**The maximum zone-centre phonon frequency without LO shift, band gap and minimum optical phonon frequency of crystals that contain selenium**

Here we have 7 crystals that contain selenium. For each one the table gives the maximum zone-centre phonon frequency without LO shift, band gap and minimum optical phonon frequency. These are calculated values, from r2SCAN runs in VASP 6.6.1.

```
crystal    structure  max. phonon at Γ, no LO shift (cm⁻¹)  band gap (eV)  min. optical phonon at Γ (cm⁻¹)
Sn2TeSe         R-3m                                 128.2            0.0                            −49.7
RuSe2         rutile                                 284.0            0.0                            −46.5
Ga2HgSe4         I-4                                 253.7            1.4                             47.5
TlCu2BSe4        I-4                                 511.9            0.2                             52.3
MgCd2Se2S      P-3m1                                 290.3            0.9                             66.3
Be4Te3Se       P-4m2                                 551.6            2.3                             79.7
MgGa2Se4       I-42m                                 292.4            1.7                             82.9
```

Now compare minimum optical phonon frequency and band gap. Crystals with a higher minimum optical phonon frequency mostly have a larger band gap as well. This is a tendency, not a strict rule. Here is a case that breaks the rule. TlCu2BSe4 has a minimum optical phonon frequency of 52.3 cm⁻¹, Ga2HgSe4 one of 47.5 cm⁻¹. So the minimum optical phonon frequency is higher for TlCu2BSe4. Its band gap is 0.2 eV, though, and that is smaller than 1.4 eV for Ga2HgSe4.

Read the minus signs in this table with care. Each negative phonon frequency marks an imaginary frequency. So the structure, in this form, is not stable.